Calculated surface energy and density of states near the Fermi level of films with (110) faces that contain oxygen

The table below holds the surface energy and density of states near the Fermi level of 10 films with (110) faces that contain oxygen, obtained from r2SCAN calculations performed in VASP.

```
crystal         crystal structure    film  surface energy (J/m²)  DOS within 0.2 eV of the Fermi level (states/eV per atom)
PaSO(110)            half-Heusler   4.2 Å                  -0.12                                                        1.7
VO2(110)                 P4_2/mnm  12.8 Å                   0.38                                                        0.3
Ba2FeBiO6(110)              Fm-3m  11.7 Å                   0.83                                                        0.0
RuO2(110)                  rutile   9.5 Å                   1.45                                                        0.7
RhO2(110)                  rutile  12.7 Å                   1.48                                                        0.7
CdO(110)                rock salt   8.3 Å                   1.50                                                        0.1
IrO2(110)                I4_1/amd   4.1 Å                   2.08                                                        0.8
TaO2(110)                I4_1/amd   4.3 Å                   2.33                                                        0.4
NbO(110)                    Pm-3m   9.9 Å                   2.67                                                        0.6
Ti4CO(110)                 I4_1md   7.4 Å                   2.79                                                        1.1
```

Across these crystals, the surface energy does not follow the density of states near the Fermi level in any evident way. PaSO(110) has the highest density of states near the Fermi level in the table at 1.7 states/eV per atom, while Ba2FeBiO6(110) has the lowest at 0.0 states/eV per atom.